Calculations with PBEsol in GPAW 26.7.0 with local orbitals give the densities of states near the Fermi level of the 14 crystals that contain sulfur listed below. All calculations start from structures that had been relaxed with r2SCAN. The mean atomic mass is not a calculated result. It follows directly from the formula.

| crystal | mean atomic mass (u) | DOS within 0.2 eV of the Fermi level (states/eV per atom) |
|---|---|---|
| ZrSiS4 (R-3m) | 41.26 | 0.48 |
| Cd2Ge2Te2SeS (Pmm2) | 92.04 | 0.03 |
| ZnS (rock salt) | 48.72 | 0.24 |
| ScAs2S4I (P4/mmm) | 56.24 | 0.31 |
| Fe2S3 (R-3c) | 41.57 | 0.65 |
| HgPbSeS (P4/mmm) | 129.71 | 0.29 |
| Cu2HgPbS4 (I-42m) | 82.89 | 0.28 |
| ZnPbSeS (P4/mmm) | 95.90 | 0.21 |
| ZrTiS4 (R-3m) | 44.56 | 0.44 |
| ScBi2S4I (P4/mmm) | 89.76 | 0.16 |
| ZnCu2PbS4 (I-4) | 65.99 | 0.28 |
| ZnCu2PbS4 (I-42m) | 65.99 | 0.28 |
| ScS (rock salt) | 38.51 | 0.54 |
| ScP2S4I (P4/mmm) | 45.26 | 0.31 |

In general, the mean atomic mass is lower where the density of states near the Fermi level is higher, though not in every case. The tendency does not hold for HgPbSeS and ZnS. The density of states near the Fermi level of HgPbSeS is higher (0.29 states/eV per atom against 0.24 states/eV per atom), but its mean atomic mass is higher (129.71 u against 48.72 u). The 3 crystals that contain selenium have a mean density of states near the Fermi level of 0.18 states/eV per atom, the others one of 0.36 states/eV per atom.